**Calculated mean nearest-neighbour distance and bulk modulus for crystals that contain mercury**

Below are 11 crystals that contain mercury. For each one, the table gives mean nearest-neighbour distance and bulk modulus. The values come from PBE calculations in VASP.

\begin{tabular}{lrrr}
\hline
crystal & structure & mean nearest-neighbour distance (Å) & bulk modulus (GPa) \\
\hline
LiCuHgI4 & P222 & 2.69 & 13.35 \\
Hg3Te2Se & P3m1 & 2.80 & 36.19 \\
ZnCdHgTe3 & Cm & 2.74 & 36.86 \\
CdHg3Te3S & Pmm2 & 2.74 & 36.88 \\
Cd2HgTe2S & P3m1 & 2.72 & 38.95 \\
Zn2BeHg2Te5 & R3m & 2.67 & 40.50 \\
ZnHgTeS & P-4m2 & 2.56 & 46.47 \\
ZnCdHgSe3 & P3m1 & 2.59 & 46.58 \\
Zn2CdHgSe4 & P-42m & 2.55 & 49.96 \\
Be2HgTe2Se & I-4m2 & 2.47 & 52.16 \\
GaNi3Hg2 & P4/mmm & 2.62 & 126.23 \\
\hline
\end{tabular}

The mean nearest-neighbour distance ranges from 2.47 Å for Be2HgTe2Se to 2.80 Å for Hg3Te2Se. Mean nearest-neighbour distance and bulk modulus tend to move in opposite directions. Where the mean nearest-neighbour distance is larger, the bulk modulus is usually lower. The tendency does not hold for CdHg3Te3S and LiCuHgI4. The mean nearest-neighbour distance is 2.74 Å for CdHg3Te3S and 2.69 Å for LiCuHgI4. The bulk modulus is 36.88 GPa for CdHg3Te3S and 13.35 GPa for LiCuHgI4, so higher for CdHg3Te3S.